The table lists mean nearest-neighbour distance and formation energy for 9 crystals that contain bismuth, all computed with r2SCAN+rVV10 in the unnamed code.

```json
[
  {"crystal": "BiVO4", "structure": "P4/nbm", "mean nearest-neighbour distance (Å)": 1.8490, "formation energy (eV/atom)": -2.1191},
  {"crystal": "Ba2NbBiO6", "structure": "Amm2", "mean nearest-neighbour distance (Å)": 2.1384, "formation energy (eV/atom)": -2.6590},
  {"crystal": "KPb2BiO6", "structure": "I-42m", "mean nearest-neighbour distance (Å)": 2.2436, "formation energy (eV/atom)": -1.1754},
  {"crystal": "Ge2BiSbS5", "structure": "R3m", "mean nearest-neighbour distance (Å)": 2.6219, "formation energy (eV/atom)": -0.2950},
  {"crystal": "VBiSe4", "structure": "P-6m2", "mean nearest-neighbour distance (Å)": 2.7112, "formation energy (eV/atom)": -0.3184},
  {"crystal": "InGeBi3Se7", "structure": "P3m1", "mean nearest-neighbour distance (Å)": 2.8151, "formation energy (eV/atom)": -0.4355},
  {"crystal": "GeBi2Te2S2", "structure": "I-4m2", "mean nearest-neighbour distance (Å)": 2.8776, "formation energy (eV/atom)": -0.0940},
  {"crystal": "Ge2Bi2Te5", "structure": "P-3m1", "mean nearest-neighbour distance (Å)": 2.9683, "formation energy (eV/atom)": -0.1343},
  {"crystal": "Bi4Te3", "structure": "R-3m", "mean nearest-neighbour distance (Å)": 3.0945, "formation energy (eV/atom)": -0.1914}
]
```

GeBi2Te2S2 has the highest formation energy (-0.0940 eV/atom), Ba2NbBiO6 the lowest (-2.6590 eV/atom). The formation energy and the mean nearest-neighbour distance tend to move together: higher formation energy, larger mean nearest-neighbour distance. One exception is Ge2BiSbS5. Its formation energy is higher than that of InGeBi3Se7 (-0.2950 eV/atom vs -0.4355 eV/atom), but its mean nearest-neighbour distance is smaller (2.6219 Å vs 2.8151 Å). The formation energy averages -1.9845 eV/atom over the 3 crystals that contain oxygen and -0.2448 eV/atom over the rest.